For 11 crystals that contain ruthenium we collect here the density of states near the Fermi level and net spin moment per atom, obtained from calculations with PW91 in SIESTA. All structures were first relaxed with PBEsol and then used as they were. Only the mean atomic mass is not a calculated quantity here. It is determined by the chemical formula.

| crystal | structure | DOS within 0.2 eV of the Fermi level (states/eV per atom) | mean atomic mass (u) | net moment per atom (μB) |
|---|---|---|---|---|
| Ba2TaRuO6 | P4/mmm | 0.28 | 65.3 | 0.10 |
| RuSnPb2O6 | P4/mmm | 0.33 | 73.0 | 0.13 |
| Sr2HfRuO6 | I4/m | 0.26 | 55.1 | 0.20 |
| CoIr2Ru3 | P-3m1 | 1.06 | 124.4 | 0.23 |
| SrRu2SnO6 | Imm2 | 0.59 | 50.4 | 0.23 |
| SrRu2PbO6 | Imm2 | 0.49 | 59.3 | 0.34 |
| BaSrRu2O6 | Imm2 | 0.41 | 52.3 | 0.36 |
| SrCaRu2O6 | Imm2 | 0.45 | 42.6 | 0.38 |
| TiV2RuO6 | R3 | 0.41 | 34.7 | 0.40 |
| FeNiRu2 | C2/m | 1.12 | 79.2 | 0.57 |
| Co2RhRu | P4/mmm | 1.34 | 80.5 | 0.58 |

The net spin moment per atom spans a range from 0.10 μB for Ba2TaRuO6 to 0.58 μB for Co2RhRu. As a rule, crystals with a higher density of states near the Fermi level also tend to have a larger net spin moment per atom, though the tendency is not strict. Compare CoIr2Ru3 with TiV2RuO6. Although CoIr2Ru3 has the higher density of states near the Fermi level (1.06 states/eV per atom versus 0.41 states/eV per atom), its net spin moment per atom of 0.23 μB is smaller than that of TiV2RuO6, which is 0.40 μB. If we separate out the 8 crystals that contain oxygen, their mean net spin moment per atom comes to 0.27 μB, while the rest average 0.46 μB.